Calculated volume per atom and net spin moment per atom of crystals that contain nickel

Here you find 10 crystals that contain nickel with their volume per atom and net spin moment per atom, all calculated with PBE+U using VASP.

```
crystal       structure  volume per atom (Å³)  net moment per atom (μB)
Mn3Ni4SnO12        Im-3                 10.04                     0.836
Mn4TlNi3O12        Im-3                 10.19                     0.948
LiNi2P2O8        P2_1/c                 10.78                     0.231
Li2Ni2F7           Ima2                 11.92                     0.091
NiAg3B2O6        P2_1/c                 11.94                     0.168
ZnNiAg2F7          Imma                 13.36                     0.000
NaNi2AgO3    P2_12_12_1                 13.37                     0.000
KNiCu2F7           C2/c                 13.51                     0.000
Rb2Zn4Ni2O7    P4_2/mnm                 13.82                     0.000
BaGa2Ni2O7         C2/c                 15.35                     0.000
```

I see a tendency for net spin moment per atom and volume per atom to move in opposite directions, with some exceptions. Compare Mn4TlNi3O12 with Mn3Ni4SnO12: with net spin moment per atom values of 0.948 μB and 0.836 μB, the net spin moment per atom of Mn4TlNi3O12 is larger. Its volume per atom, however, is larger, at 10.19 Å³ against 10.04 Å³.